### Table of mean nearest-neighbour distance and effective electron mass, single layers

Below are 9 single layers with their mean nearest-neighbour distance and effective electron mass. Each value was computed in SIESTA 5.4.2 at the vdW-DF-cx level.

| crystal | mean nearest-neighbour distance (Å) | electron mass (mₑ) |
|---|---|---|
| MoTe2 | 2.74 | 0.59 |
| YCl3 | 2.64 | 1.76 |
| ZrSn2S6 | 2.58 | 0.60 |
| TlF | 2.49 | 0.37 |
| GaSBr | 2.48 | 0.63 |
| InF | 2.37 | 0.46 |
| ZrNCl | 2.34 | 0.58 |
| MoO3 | 1.78 | 0.57 |
| BN | 1.46 | 0.89 |

Sorting by effective electron mass does not sort the mean nearest-neighbour distance in any clear way.